The following table reports calculated densities for 9 crystals that contain aluminium. The calculations were made with PBE, and VASP was used throughout. The mean atomic mass given in the table is determined by the composition alone and does not derive from the calculations.

```
crystal               mean atomic mass (u)  density (g/cm³)
Al6Pt (P6/mmm)                        51.0              4.1
Lu2Al (antifluorite)                 125.6              7.3
Al6W (Fm-3m)                          49.4              4.8
CsAl3 (Cu3Au type)                    53.5              3.2
Al3Ga3N2 (P4/mmm)                     39.8              3.4
Al4B3Sb (F-43m)                       32.8              2.4
AlCu6 (P4mm)                          58.3              7.2
Ba2AlO (P4/mmm)                       79.4              5.0
Al3Si2F (P6/mmm)                      26.0              2.6
```

The density ranges from 2.4 g/cm³ for Al4B3Sb to 7.3 g/cm³ for Lu2Al. Taken as a whole, the table shows a higher mean atomic mass for crystals whose density is higher.

An exception is found in Al6W and CsAl3. The density of Al6W is higher (4.8 g/cm³ against 3.2 g/cm³), but its mean atomic mass, at 49.4 u, is lower than that of CsAl3, at 53.5 u. The volume per atom of CsAl3 is 27.79 Å³, while that of Al6W is 17.22 Å³. This difference accounts for the lower density of CsAl3, even though its atoms are heavier. The mean atomic mass of Lu2Al is 125.6 u, that of AlCu6 is 58.3 u, even though the two crystals hardly differ in density (7.3 g/cm³ and 7.2 g/cm³).